## Table of transverse speed of sound, Young's modulus and mean nearest-neighbour distance: crystals of three elements

This table holds calculated transverse speed of sound, Young's modulus and mean nearest-neighbour distance for 7 crystals of three elements. The method is PBEsol, and the program is VASP 6.6.1.

| crystal | structure | transverse speed of sound (km/s) | Young's modulus (GPa) | mean nearest-neighbour distance (Å) |
|---|---|---|---|---|
| CuAg3Br4 | P-43m | 1.00 | 15.5 | 2.51 |
| Cd4Te3Se | Pm-3m | 1.82 | 63.5 | 2.96 |
| TiWO4 | Pmn2_1 | 3.89 | 298.1 | 1.94 |
| ZrSn3O8 | R-3 | 3.82 | 266.5 | 2.08 |
| FeNiSb | half-Heusler | 1.81 | 75.0 | 2.50 |
| ZnSO4 | I-4 | 1.94 | 27.9 | 1.56 |
| Al8Ru3Os | Immm | 4.34 | 325.2 | 2.58 |

The Young's modulus is highest for Al8Ru3Os, at 325.2 GPa, and lowest for CuAg3Br4, at 15.5 GPa. Crystals with a higher Young's modulus mostly have a higher transverse speed of sound as well. Against this tendency, the Young's modulus of FeNiSb exceeds that of ZnSO4 (75.0 GPa against 27.9 GPa), while its transverse speed of sound is lower: 1.81 km/s against 1.94 km/s.